Calculations with PBE+D3 in SIESTA gave the effective hole mass and minimum direct gap of the 6 crystals that contain antimony listed here. The geometries used here came from an earlier relaxation with PBE. The column of mean atomic masses was obtained from the formulas, not from the calculations.

```
crystal              mean atomic mass (u)  hole mass (mₑ)  minimum direct gap (eV)
Na2Pb6BiSbO12 (R-3)                  82.4           1.139                     1.15
Ba6Na2BiSbO12 (R-3)                  63.3           2.543                     2.00
Al5Sb2As3 (C2)                       60.3           0.235                     1.57
Ga10SbAsP8 (Pm)                      57.1           0.189                     0.40
Na2Ca6BiSbO12 (R-3)                  36.8           2.379                     2.24
Al10SbAsP8 (Pm)                      35.7           0.318                     0.41
```

Na2Ca6BiSbO12 showed the largest minimum direct gap in the table (2.24 eV), while the smallest minimum direct gap, 0.40 eV, was found for Ga10SbAsP8. The table showed a tendency for crystals of larger minimum direct gap to have a larger effective hole mass.

Compared with Na2Pb6BiSbO12, Al5Sb2As3 had a larger minimum direct gap, 1.57 eV against 1.15 eV, but a smaller effective hole mass, 0.235 mₑ against 1.139 mₑ, contrary to the tendency. The 3 crystals that contain oxygen had a mean minimum direct gap of 1.80 eV, the others a mean of 0.79 eV.